# Calculated values of band gap, effective hole mass and effective electron mass for crystals that contain tungsten

I ran r2SCAN calculations in the unnamed plane-wave code for 8 crystals that contain tungsten, and the table gives the band gap, effective hole mass and effective electron mass that came out of them. For the structures themselves I relied on a prior relaxation with PBE+D3(BJ). I did not calculate the mean atomic mass. It comes directly from the chemical formula.

```
crystal,structure,band gap (eV),mean atomic mass (u),hole mass (mₑ),electron mass (mₑ)
W3MoO8,Imm2,0.8,64.6,0.494,0.640
W3MoS2O6,Cm,0.9,67.3,0.648,0.739
W3MoS4O4,Cm,0.8,70.0,0.527,0.638
W3MoS6O2,Cm,0.9,72.7,0.681,0.907
WS2,P6_3/mmc,1.0,82.7,0.602,0.496
WSeS,P-3m1,0.8,98.3,0.708,0.494
WSeS,P-6m2,0.7,98.3,0.765,0.557
WSe2,P6_3/mmc,1.0,113.9,0.776,0.450
```

The effective electron mass ranges from 0.450 mₑ for WSe2 to 0.907 mₑ for W3MoS6O2. As a tendency, the effective electron mass falls as the mean atomic mass rises in this table. Compare W3MoS6O2 with W3MoO8. Although W3MoS6O2 has the higher mean atomic mass, 72.7 u against 64.6 u, its effective electron mass of 0.907 mₑ is larger than that of W3MoO8, 0.640 mₑ.

Whether all of these crystals can be made is not something these calculations reveal, and some exist only on paper.